Results for crystals of space group P-4m2 that contain oxygen: elastic constant C13, mean nearest-neighbour distance and transverse speed of sound

Here we turn to 8 crystals of space group P-4m2 that contain oxygen. Their elastic constant C13, mean nearest-neighbour distance and transverse speed of sound, as listed in the table, come from calculations with MACE-MPA-0 performed in MACE.

| crystal | C13 (GPa) | mean nearest-neighbour distance (Å) | transverse speed of sound (km/s) |
|---|---|---|---|
| Al2CO | 122.3 | 1.933 | 5.5 |
| Mg2ZnCdO4 | 92.3 | 2.025 | 2.8 |
| MgCuO2 | 91.5 | 1.969 | 2.8 |
| MgCdO2 | 86.2 | 2.062 | 2.5 |
| ZrHfSn2O8 | 120.8 | 2.078 | 2.3 |
| ZnCdO2 | 99.6 | 2.068 | 2.1 |
| Cs2K3AgTeO2 | 13.5 | 2.684 | 1.7 |
| Cd2SeO | 55.4 | 2.410 | 1.4 |

- At the upper end of the mean nearest-neighbour distance values stands Cs2K3AgTeO2 with 2.684 Å. The lower end is held by Al2CO, with 1.933 Å.
- Where the mean nearest-neighbour distance is larger, the transverse speed of sound is usually lower.
- Counter to this trend, the mean nearest-neighbour distance of ZrHfSn2O8 (2.078 Å) is larger than that of ZnCdO2 (2.068 Å), and yet the transverse speed of sound of ZrHfSn2O8 (2.3 km/s) is higher than that of ZnCdO2 (2.1 km/s).